Below are the mean nearest-neighbour distance and density of 7 crystals that contain phosphorus. They were calculated with PBE+D3(BJ). The program was GPAW. The column for mean atomic mass needs no calculation. It is taken from the chemical formula.

```
crystal,structure,mean atomic mass (u),mean nearest-neighbour distance (Å),density (g/cm³)
In2SbP,P-4m2,95.59,2.64,5.326
NbPCl,P3m1,53.11,2.49,4.701
AlGaIn2P4,Pm,56.28,2.41,4.101
SiGe5P6,Cm,48.09,2.34,4.071
ScB5P6,P-62m,23.74,1.93,2.545
Li2PH2Cl,Pm,13.72,1.92,1.699
AlB5P6,P-62m,22.24,1.90,2.264
```

No crystal in the table has a mean nearest-neighbour distance above that of In2SbP, which is 2.64 Å. None has a mean nearest-neighbour distance below that of AlB5P6, which is 1.90 Å. In most cases, the crystal with the larger mean nearest-neighbour distance also has the higher density. Li2PH2Cl and AlB5P6 form an exception. Li2PH2Cl has the larger mean nearest-neighbour distance of the two, with 1.92 Å against 1.90 Å. Its density, however, is lower, with 1.699 g/cm³ against 2.264 g/cm³.